### Calculated density and volume per atom of crystals that contain nitrogen

This page gathers density and volume per atom for 10 crystals that contain nitrogen. None of these numbers are measured. They come from PET-OMat-S+D3(BJ) calculations run in UPET. The mean atomic mass in the table is not a calculated result. It follows directly from the formula.

| crystal | structure | density (g/cm³) | mean atomic mass (u) | volume per atom (Å³) |
|---|---|---|---|---|
| Ga3Se3N | P-62m | 4.0 | 65.7 | 27.489 |
| Al3GaIn2P2N4 | P1 | 4.7 | 41.5 | 14.774 |
| AlIn2N3 | Cmc2_1 | 6.0 | 49.8 | 13.684 |
| GaInN2 | Pmn2_1 | 6.5 | 53.1 | 13.490 |
| Si2CN4 | Aea2 | 2.2 | 17.7 | 13.242 |
| Ge3Sn3N8 | R3 | 6.1 | 49.0 | 13.239 |
| NaSbN2 | R-3m | 5.8 | 43.2 | 12.362 |
| ScAl3N4 | Cm | 3.3 | 22.7 | 11.292 |
| Al2GaN3 | P3m1 | 4.3 | 27.6 | 10.784 |
| MgSiN2 | Pna2_1 | 3.2 | 20.1 | 10.577 |

If you compare pairs of crystals, the one with the higher density mostly also has the higher mean atomic mass. An example that breaks the pattern: Ge3Sn3N8 (density 6.1 g/cm³, mean atomic mass 49.0 u) and Ga3Se3N (density 4.0 g/cm³, mean atomic mass 65.7 u). Although the density of Ge3Sn3N8 is higher, its mean atomic mass is lower. Why is Ga3Se3N less dense than Ge3Sn3N8 when its atoms are heavier? The answer lies entirely in the volume. Each atom in Ga3Se3N takes up 27.489 Å³, in Ge3Sn3N8 only 13.239 Å³. GaInN2 comes out on top in density, at 6.5 g/cm³, while Si2CN4 sits at the bottom with 2.2 g/cm³. The 3 crystals that contain indium have a mean density of 5.7 g/cm³. For the others the mean is 4.1 g/cm³.